# Calculated static permittivity, band gap, birefringence and refractive index of crystals that contain magnesium

Calculations with r2SCAN+D4 in the unnamed code gave the static permittivity, band gap, birefringence and refractive index of 14 crystals that contain magnesium, which are listed in the table.

```
crystal            structure  static relative permittivity  band gap (eV)  birefringence, extraordinary less ordinary index  long-wavelength refractive index
MgSe                  P6_3mc                          6.62           3.38                                             0.004                               2.1
Mg6SeS5                P-62m                         13.16           3.89                                             0.003                               2.3
MgZnIn4O8              F-43m                          9.60           2.27                                             0.000                               2.0
MgSe               rock salt                         16.29           2.50                                             0.000                               2.4
Mg2GaAgS4              I-42m                          7.24           2.67                                            -0.064                               2.2
MgSe             zinc blende                          6.61           3.38                                             0.000                               2.1
MgSe               NiAs type                         14.30           3.15                                            -0.003                               2.4
RbMgF3      cubic perovskite                          5.73           8.36                                             0.000                               1.5
MgSe                     R3m                          6.63           3.38                                             0.009                               2.1
MgS                NiAs type                         12.68           4.09                                             0.004                               2.2
MgZnGaAgS4               I-4                          7.93           2.46                                            -0.033                               2.3
MgBe2N2                P-3m1                         11.37           4.82                                             0.060                               2.1
Mg6Se5S                P-62m                         14.26           3.26                                            -0.002                               2.4
MgF2                P4_2/mnm                          5.06           8.12                                             0.013                               1.4
```

Where the band gap was larger, the birefringence was usually higher too. An exception appeared between RbMgF3 and MgSe (R3m). The band gap was 8.36 eV for RbMgF3 and 3.38 eV for MgSe (R3m), but the birefringence was 0.000 and 0.009, so the birefringence of RbMgF3 was lower.

Whether every crystal listed here can be synthesised was not established by the calculations. Some are known only as hypothetical structures.